### Young's modulus, elastic constant C13 and density calculated for crystals that contain chlorine

The following table gathers 11 crystals that contain chlorine. For each of them, the Young's modulus, elastic constant C13 and density were obtained by calculation with MACE-MPA-0+D3(BJ) in MACE 0.3.16.

| crystal | structure | Young's modulus (GPa) | C13 (GPa) | density (g/cm³) |
|---|---|---|---|---|
| TiNiCl6 | R3 | 23 | 2 | 2.9 |
| CsBaBr2Cl | P4/mmm | 18 | 2 | 3.3 |
| RbNiCl3 | P6_3/mmc | 26 | 10 | 3.3 |
| Cs2BaPbCl6 | P4/mmm | 23 | 6 | 3.4 |
| Li2ReCl6 | R-3 | 20 | 4 | 3.4 |
| CsRbPb2Cl6 | P4/mmm | 25 | 9 | 3.9 |
| HfCdCl6 | R3 | 19 | 4 | 3.9 |
| AgCl | wurtzite | 1 | 35 | 4.4 |
| BiSbI3Cl3 | P3 | 10 | 5 | 4.5 |
| Cu2ICl | P4mm | 30 | 21 | 5.6 |
| Hf2BrN2Cl | R3m | 64 | 17 | 7.9 |

The density spans a range from 2.9 g/cm³ for TiNiCl6 up to 7.9 g/cm³ for Hf2BrN2Cl. The density tends to follow the elastic constant C13. Crystals whose elastic constant C13 is higher mostly show a higher density, though not in every case. The tendency does not hold for RbNiCl3 and HfCdCl6. Here the crystal with the higher elastic constant C13, RbNiCl3 (10 GPa against 4 GPa), has the lower density: 3.3 g/cm³ against 3.9 g/cm³.